A table of density, formation energy and lattice parameter b for crystals of space group P2_1/m that contain tellurium

To get a feel for how such data can be read, we start from a table of 9 crystals of space group P2_1/m that contain tellurium. Their density, formation energy and lattice parameter b were calculated with PBE+D3(BJ) in VASP. One column needs no calculation at all: the mean atomic mass comes straight from the formula of each crystal.

```
crystal    density (g/cm³)  formation energy (eV/atom)  b (Å)  mean atomic mass (u)
NbWTe4                 8.8                      -0.254   3.49                   131
Hf2TeSe3               7.8                      -1.199   3.76                   120
MoTe2                  8.0                      -0.249   3.47                   117
TiMoTe4                7.2                      -0.448   3.54                   109
NbFeTe3                7.4                      -0.290   3.43                   106
ScSbTe2Se              5.8                      -0.794   4.03                   100
Sb4Te3S3               5.7                      -0.207   4.03                    97
ZrSnTeSe3              6.0                      -0.751   3.80                    96
Sn2TeS3                5.1                      -0.381   3.78                    77
```

The lattice parameter b and the density generally move in opposite directions here: where the lattice parameter b is larger, the density is usually lower. We should not expect the rule to hold for every pair. For NbWTe4 and NbFeTe3, the lattice parameter b values are 3.49 Å and 3.43 Å, so NbWTe4 has the larger one, but the density values are 8.8 g/cm³ and 7.4 g/cm³, and the density of NbWTe4 is higher. Another case worth looking at is ScSbTe2Se, whose lattice parameter b of 4.03 Å is larger than the 3.78 Å of Sn2TeS3, while its density of 5.8 g/cm³ is nevertheless higher than the 5.1 g/cm³ we find for Sn2TeS3.